### Computed values: work function and surface energy of films that contain silver

The table lists the work function and surface energy of 13 films that contain silver. All values were calculated with PBEsol in GPAW.

```
crystal          crystal structure    film  work function (eV)  surface energy (J/m²)
AgAu4(001)                    C2/m   6.1 Å                5.08                  1.160
Cu3AgPt2(010)                 Amm2   7.4 Å                4.89                  1.760
AgAu2(010)                    Immm   8.2 Å                4.88                  1.168
InAgSe2(100)                P4/nmm   5.9 Å                4.78                  0.562
Ni2AgSn(110)               Heusler   6.5 Å                4.75                  1.356
NiAg2Sn(100)                Pmn2_1   9.1 Å                4.61                  0.950
Al6Ag(100)                    C2/m   4.3 Å                4.45                  1.164
Al5NiAg2(110)                 Pmm2   7.0 Å                4.36                  0.771
MgAg3(100)                  I4/mmm   6.1 Å                4.15                  1.125
NaLaZn2Ag2(010)                 Cm   4.7 Å                3.50                  0.904
LaMgAg2(110)               Heusler  10.1 Å                2.77                  0.858
Li6ZnAg(10-10)                R-3m   3.9 Å                2.66                  0.658
Li2AgP(0001)              P6_3/mmc  19.0 Å                2.00                  0.488
```

Crystals with a larger work function mostly have a higher surface energy as well. Check InAgSe2(100) and MgAg3(100) for yourself. InAgSe2(100) has the larger work function (4.78 eV, against 4.15 eV for MgAg3(100)), yet its surface energy (0.562 J/m²) is lower than that of MgAg3(100) (1.125 J/m²). Another counterexample is AgAu4(001) compared with Ni2AgSn(110). AgAu4(001) has the larger work function (5.08 eV vs. 4.75 eV). Its surface energy is lower (1.160 J/m² vs. 1.356 J/m²). Cu3AgPt2(010) and AgAu2(010) have nearly the same work function, 4.89 eV and 4.88 eV. Their surface energy differs clearly, 1.760 J/m² against 1.168 J/m². Cu3AgPt2(010) has the highest surface energy in the table, at 1.760 J/m². Li2AgP(0001) has the lowest, at 0.488 J/m².